**On the volume per atom and minimum direct gap of crystals of two elements**

We calculated the volume per atom and minimum direct gap of 9 crystals of two elements with rVV10, using VASP 6.6.1, and the results are given below.

| crystal | structure | volume per atom (Å³) | minimum direct gap (eV) |
|---|---|---|---|
| AlN | wurtzite | 10.729 | 4.028 |
| AlS | P6_3/mmc | 22.201 | 2.411 |
| PbO | P4/nmm | 20.837 | 1.967 |
| ZrS2 | R-3m | 23.243 | 1.415 |
| GeSe | wurtzite | 29.832 | 1.352 |
| SiTe2 | P2_1/c | 33.966 | 0.831 |
| SnO2 | rutile | 12.747 | 0.403 |
| SiGe2 | I-4m2 | 23.300 | 0.277 |
| Bi2Te3 | R3m | 36.855 | 0.168 |

As a tendency, crystals with a larger minimum direct gap showed a smaller volume per atom. A counterexample was ZrS2 compared with SnO2. Its minimum direct gap of 1.415 eV exceeded the 0.403 eV of SnO2, but its volume per atom of 23.243 Å³ was larger than the 12.747 Å³ of SnO2. AlN had the largest minimum direct gap, 4.028 eV, and Bi2Te3 the smallest, 0.168 eV.